Using VASP at the r2SCAN level, we calculated the formation energy, mean nearest-neighbour distance and effective hole mass of 10 crystals that contain hafnium. The values are listed below.

| crystal | formation energy (eV/atom) | mean nearest-neighbour distance (Å) | hole mass (mₑ) |
|---|---|---|---|
| HfTi2Pb3O9 (P4/mmm) | -2.6576 | 2.130 | 0.454 |
| HfNiSn (half-Heusler) | -0.6881 | 2.628 | 0.506 |
| HfNiSi (half-Heusler) | -0.8605 | 2.487 | 0.622 |
| Hf3Si5C8 (P-4) | -0.1970 | 1.952 | 0.887 |
| HfSn3O8 (P-42m) | -2.2633 | 2.021 | 1.311 |
| ZrHfSiGeO8 (P2) | -3.1477 | 1.783 | 1.542 |
| ZrHfSiGeO8 (P-1) | -2.9635 | 1.868 | 1.727 |
| HfTiO4 (P-42_1m) | -3.6083 | 1.978 | 2.201 |
| HfSiO4 (I4_1/amd) | -3.5280 | 1.704 | 2.275 |
| Ba3HfGeO7 (I4mm) | -3.0619 | 2.173 | 5.446 |

At the top of the range for formation energy is Hf3Si5C8, with -0.1970 eV/atom. At the bottom is HfTiO4, with -3.6083 eV/atom. Crystals with a higher formation energy tend to have a smaller effective hole mass, although the trend is not perfect. The trend does not hold everywhere. Compare Hf3Si5C8 and HfTi2Pb3O9, with a formation energy of -0.1970 eV/atom and -2.6576 eV/atom respectively. Although Hf3Si5C8 has the higher formation energy, its effective hole mass of 0.887 mₑ is larger than the 0.454 mₑ found for HfTi2Pb3O9. The mean formation energy is -3.0329 eV/atom among the 7 crystals that contain oxygen and -0.5819 eV/atom among the remainder.